For 8 crystals of three elements, the maximum zone-centre phonon frequency without LO shift, effective electron mass and band gap were calculated at the PBEsol level in the unnamed plane-wave code. The results are tabulated below. The mean atomic mass was not a result of the calculations. It followed from the chemical formula.

| crystal | structure | max. phonon at Γ, no LO shift (cm⁻¹) | electron mass (mₑ) | mean atomic mass (u) | band gap (eV) |
|---|---|---|---|---|---|
| MgCdSe2 | P3m1 | 268.84 | 0.12 | 73.66 | 1.299 |
| Al3Ga2As5 | R3m | 378.24 | 0.07 | 59.50 | 0.954 |
| Lu2Cl3F3 | P-6m2 | 392.31 | 1.01 | 64.16 | 4.337 |
| Y2Si2Se7 | C2/m | 422.37 | 0.29 | 71.53 | 0.325 |
| Cd3Br4F2 | I4/mmm | 474.50 | 0.26 | 77.20 | 1.744 |
| Ti2Sb2O7 | Fd-3m | 748.07 | 0.68 | 41.02 | 1.928 |
| Ge2SnN4 | R3m | 841.40 | 0.15 | 45.71 | 0.986 |
| CaMgC4 | Cmmm | 1946.71 | 0.46 | 18.74 | 1.694 |

As a rule, where the effective electron mass was larger, the band gap was larger too. Against the tendency, Y2Si2Se7 shows a larger effective electron mass than MgCdSe2 (0.29 mₑ vs. 0.12 mₑ), while its band gap is smaller (0.325 eV vs. 1.299 eV). The band gap ranged from 0.325 eV for Y2Si2Se7 to 4.337 eV for Lu2Cl3F3.